**Computed minimum direct gap, mean nearest-neighbour distance and density of crystals that contain aluminium**

Each row holds one of 10 crystals that contain aluminium. The columns give minimum direct gap, mean nearest-neighbour distance and density. The values come from calculations with PBEsol in VASP.

```
crystal             minimum direct gap (eV)  mean nearest-neighbour distance (Å)  density (g/cm³)
YAlAg2H8 (I-4)                          0.8                               1.7992              4.8
AlCuSe2 (P6_3/mmc)                      1.1                               2.3190              4.8
Al3Ga4As6P (R3m)                        0.8                               2.4331              4.4
AlBAs2 (Pmn2_1)                         0.3                               2.1645              4.4
YAl7N8 (P4/mmm)                         0.3                               1.9753              4.3
ScAl2GaO6 (Pm)                          3.5                               1.8597              4.2
Al5InAs5P (Cm)                          1.4                               2.4356              3.9
Al2GaInP4 (Pm)                          1.4                               2.3793              3.5
Li2AlGaO4 (Pc)                          4.0                               1.8411              3.5
Al2Si2O7 (C2/c)                         5.1                               1.6506              3.2
```

The table shows a tendency. As the minimum direct gap grows, the density mostly falls. One exception is AlCuSe2. Its minimum direct gap of 1.1 eV exceeds the 0.3 eV of YAl7N8. Its density, 4.8 g/cm³, is nevertheless higher than the 4.3 g/cm³ of YAl7N8. YAlAg2H8 and AlBAs2 form another exception. YAlAg2H8 has the larger minimum direct gap of the two, at 0.8 eV against 0.3 eV. Its density, however, is higher than that of AlBAs2, at 4.8 g/cm³ against 4.4 g/cm³. Split the table by whether the crystals contain oxygen. The 3 that do have a mean minimum direct gap of 4.2 eV. The others have a mean of 0.9 eV.